**Calculated Fermi velocities of crystals that contain copper**

Below are the Fermi velocities of 6 crystals that contain copper. They were calculated, not measured. The method was LDA, and the program was PySCF 2.15.1. Structures were not relaxed in this step. They had been relaxed beforehand with PBE+D3(BJ). The mean atomic mass depends only on the formula. It is not an output of the calculations.

| crystal | mean Fermi velocity (×10⁵ m/s) | mean atomic mass (u) |
|---|---|---|
| CuSnO2 (P4mm) | 3.26 | 53.56 |
| CuSe (P4/nmm) | 4.81 | 71.26 |
| CuSe (rock salt) | 8.59 | 71.26 |
| InCuSeS (P3m1) | 2.70 | 72.35 |
| CuSbSe2 (P4mm) | 9.29 | 85.81 |
| CuI (rock salt) | 4.08 | 95.22 |

The mean atomic masses and the Fermi velocities of these crystals appear unrelated. A similar mean atomic mass does not imply a similar Fermi velocity. CuSe (rock salt) has 71.26 u and InCuSeS has 72.35 u. The Fermi velocities are 8.59 ×10⁵ m/s and 2.70 ×10⁵ m/s. No crystal in the table exceeds the Fermi velocity of CuSbSe2, which is 9.29 ×10⁵ m/s. None falls below that of InCuSeS, which is 2.70 ×10⁵ m/s.